## Electron affinity and band gap for a set of films that contain oxygen

For 14 films that contain oxygen I computed the electron affinity and band gap with r2SCAN+rVV10 in the unnamed code, and the results are collected in the table below.

```
crystal	crystal structure	film	electron affinity (eV)	band gap (eV)
LaTaO4(010)	P2/c	17.0 Å	2.674	4.378
ZrO2(100)	Pca2_1	13.3 Å	3.576	4.020
TaInO4(001)	P2/c	10.3 Å	3.718	3.333
ZrTiO4(100)	Pmma	7.8 Å	4.122	2.825
BiVO4(100)	P4/nbm	5.6 Å	5.008	2.824
InHO2(100)	Pmn2_1	13.3 Å	4.435	2.239
Nb2O5(010)	Pmmn	19.3 Å	4.481	1.605
InGaZnO4(11-20)	R3m	5.0 Å	4.418	1.537
WO3(100)	P4/ncc	13.1 Å	7.537	1.450
Mn2As2O7(110)	C2/m	15.7 Å	4.187	1.295
In2O3(11-20)	R-3c	8.3 Å	5.732	1.133
Cu4SeO(110)	P-43m	6.6 Å	4.567	0.723
PbO2(010)	Pbcn	8.9 Å	7.064	0.598
CdO(001)	rock salt	4.7 Å	4.596	0.415
```

On the whole, a larger band gap goes along with a smaller electron affinity in this set. This does not hold for BiVO4(100) and Mn2As2O7(110): the band gap of BiVO4(100) is larger (2.824 eV compared with 1.295 eV), but its electron affinity is larger, 5.008 eV against 4.187 eV. Of all the entries, WO3(100) shows the largest electron affinity (7.537 eV) and LaTaO4(010) the smallest (2.674 eV).